## Computed density and volume per atom of selected crystals that contain calcium

Using VASP at the PBE+D3 level, we calculated the density and volume per atom of 8 crystals that contain calcium. The values are listed below.

| crystal | structure | density (g/cm³) | volume per atom (Å³) |
|---|---|---|---|
| CaTl3 | Cu3Au type | 9.723 | 27.891 |
| CaTlBi | half-Heusler | 7.280 | 34.474 |
| CaSn3 | Cu3Au type | 6.241 | 26.354 |
| CaIn2Si2 | P4mm | 3.936 | 27.498 |
| CaF2 | fluorite | 3.138 | 13.772 |
| CaS | rock salt | 2.632 | 22.757 |
| CaBe2P2 | P-3m1 | 2.562 | 15.563 |
| Sr3Ca | Cu3Au type | 2.492 | 50.460 |

In this table there is no clear relation between the density and the volume per atom. We can write the density as the mean atomic mass divided by the volume per atom, multiplied by 1.6605 when the mass is in u, the volume in Å³ and the density is wanted in g/cm³.